**Table of minimum direct gaps for crystals that contain oxygen**

Using VASP and HSE06, we obtained the minimum direct gaps of 13 crystals that contain oxygen, listed in the table that follows. The crystal structures had been relaxed with PBE before these calculations. We include the mean atomic mass for reference. It is obtained from the formula, not computed.

| crystal | minimum direct gap (eV) | mean atomic mass (u) |
|---|---|---|
| BaZrAl2O6 (R32) | 4.546 | 37.9 |
| BaZrO3 (cubic perovskite) | 4.957 | 55.3 |
| TiWBi2O8 (C2) | 3.101 | 64.8 |
| Ti2N2O (Cmc2_1) | 3.242 | 27.9 |
| Ba3Hf2SnO9 (P4/mmm) | 4.082 | 68.8 |
| V2Zn2O7 (C2/m) | 3.925 | 31.3 |
| Li2NbCo3O8 (R-3m) | 3.597 | 29.4 |
| YScO3 (P3m1) | 5.624 | 36.4 |
| HfAl2PbO6 (P-3m1) | 2.838 | 53.6 |
| Sr3MgNb2O9 (P-3m1) | 4.435 | 41.1 |
| Li2TiWO6 (R3) | 4.249 | 34.2 |
| BaSrHfPbO6 (Pmm2) | 2.962 | 70.7 |
| LaY2ScO6 (R3) | 6.024 | 45.8 |

We find no clear relation between the mean atomic mass and the minimum direct gap in this table. Looking at the minimum direct gap, the largest value belongs to LaY2ScO6 (6.024 eV) and the smallest to HfAl2PbO6 (2.838 eV). Of the crystals listed, 3 contain hafnium. Their minimum direct gap averages 3.294 eV, against 4.370 eV for the remaining ones.